The table below lists the band gaps of 16 crystals of space group P4/mmm, calculated with PBE0@PBE in GPAW 26.7.0. The geometries were not relaxed in these calculations but taken from an earlier relaxation with PBE. The column for mean atomic mass requires no calculation of the kind described above. It is determined by the formula.

```
crystal,band gap (eV),mean atomic mass (u)
KHf2BiO6,4.219,70
CsRbBr2,5.968,95
NaLaHf2O6,6.028,61
HfSnPb2O6,4.317,81
LaLuAl2O6,5.589,46
TaNbAg2O6,4.103,59
Ba3ZrSn2O9,3.497,59
Na5AuSO2,4.061,42
Na2Hf2O5,4.244,54
RbPbI2Br,2.737,125
BaSrHf2O6,6.018,68
Ba2ZrSnO6,4.241,58
LiAgBrCl,3.294,58
BaHf2PbO6,5.474,80
CaMgF4,9.139,23
KLaHf2O6,5.875,63
```

Within this set, the mean atomic mass shows no evident dependence on the band gap. CaMgF4 shows the largest band gap, 9.139 eV, whereas RbPbI2Br shows the smallest, 2.737 eV.